Using vdW-DF-C09 in SIESTA, band gap, density and volume per atom were calculated for 9 crystals that contain caesium, and the table gives the results.

```
crystal,structure,band gap (eV),density (g/cm³),volume per atom (Å³)
CsO,Immm,1.98,5.1,24.10
CsLaSe2,R-3m,2.08,5.1,34.94
CsScSe2,R-3m,1.25,5.0,28.14
Cs2BrF,P4/mbm,4.37,4.7,32.34
Cs3Sn2PbBr9,P-3m1,0.55,4.5,38.18
Cs2AgBiCl6,Fm-3m,1.66,4.3,30.83
CsPbCl3,cubic perovskite,1.90,4.2,35.39
Cs2ScAgCl6,Fm-3m,3.19,3.9,26.83
CsKMgSe2,P-4m2,1.51,3.5,33.74
```

For the 3 crystals that contain chlorine, the mean density comes to 4.1 g/cm³. The other crystals give a mean of 4.7 g/cm³. Comparing the density with the volume per atom row by row gives no clear pattern. To get the density, divide the mean atomic mass (in u) by the volume per atom (in Å³) and multiply by 1.6605. The result is in g/cm³.